The maximum atomic spin moment, lattice parameter b and mean nearest-neighbour distance of the 6 crystals of space group Ibam in the following table are calculated values, obtained with PBE as implemented in GPAW 26.7.0.

| crystal | max. spin moment of an atom (μB) | b (Å) | mean nearest-neighbour distance (Å) |
|---|---|---|---|
| Rb2MnSe2 | 4.14 | 13.8685 | 2.9482 |
| Rb2MnS2 | 4.12 | 13.2901 | 2.8191 |
| Cs2MnS2 | 4.12 | 13.9972 | 2.9001 |
| Rb2MnTe2 | 4.12 | 14.7947 | 3.1519 |
| K2MnTe2 | 4.10 | 14.2662 | 3.0782 |
| Cs2CoS2 | 2.17 | 13.9339 | 2.7938 |

The lattice parameter b and the mean nearest-neighbour distance tend to rise together: where the lattice parameter b is larger, the mean nearest-neighbour distance is mostly larger too. This is not without exceptions. Cs2MnS2, whose lattice parameter b of 13.9972 Å is larger than that of Rb2MnSe2 (13.8685 Å), has a mean nearest-neighbour distance of 2.9001 Å, which is smaller than the 2.9482 Å of Rb2MnSe2.

Among the entries, Rb2MnTe2 has the largest lattice parameter b at 14.7947 Å, while Rb2MnS2 has the smallest, at 13.2901 Å. The lattice parameter b increases step by step along the series Rb2MnS2 13.2901 Å, Rb2MnSe2 13.8685 Å, Rb2MnTe2 14.7947 Å. For the 3 crystals that contain sulfur, the mean lattice parameter b comes to 13.7404 Å, and for the others to 14.3098 Å.